Formation energy, Young's modulus, volume per atom and bulk modulus of crystals of space group P4/mmm that contain oxygen

Calculations with PBE in VASP were carried out for 11 crystals of space group P4/mmm that contain oxygen, and the resulting formation energy, Young's modulus, volume per atom and bulk modulus are collected in the table.

```
crystal     formation energy (eV/atom)  Young's modulus (GPa)  volume per atom (Å³)  bulk modulus (GPa)
BaCa2PbO                        -1.400                     72                27.329               43.17
CaTiSeO2                        -2.309                    158                16.160              105.92
NaCuO                           -0.908                     85                14.726               58.17
Ba2SrHf3O9                      -3.379                    250                14.610              160.14
Ba2TiSnO6                       -2.660                    236                13.785              146.56
Ba2TiTaO6                       -3.013                    251                13.681              163.05
SrCaSn2O6                       -2.122                    209                13.669              144.89
NaLiTa2O6                       -2.617                    271                12.521              196.29
NaLaTi2O6                       -3.061                    236                11.924              177.44
LaAl2BiO6                       -2.667                    300                10.992              190.68
LaYAl2O6                        -3.256                    322                10.653              196.60
```

Young's modulus and formation energy run roughly against each other: the crystals with a higher Young's modulus mostly have a lower formation energy. An exception is found for NaLiTa2O6 and NaLaTi2O6: NaLiTa2O6 has the higher Young's modulus of the two (271 GPa against 236 GPa), yet its formation energy is higher (-2.617 eV/atom against -3.061 eV/atom). Averaged over the 3 crystals that contain calcium, the formation energy comes to -1.944 eV/atom, while the other crystals give a mean of -2.695 eV/atom. The lowest formation energy is obtained for Ba2SrHf3O9 (-3.379 eV/atom) and the highest formation energy for NaCuO (-0.908 eV/atom).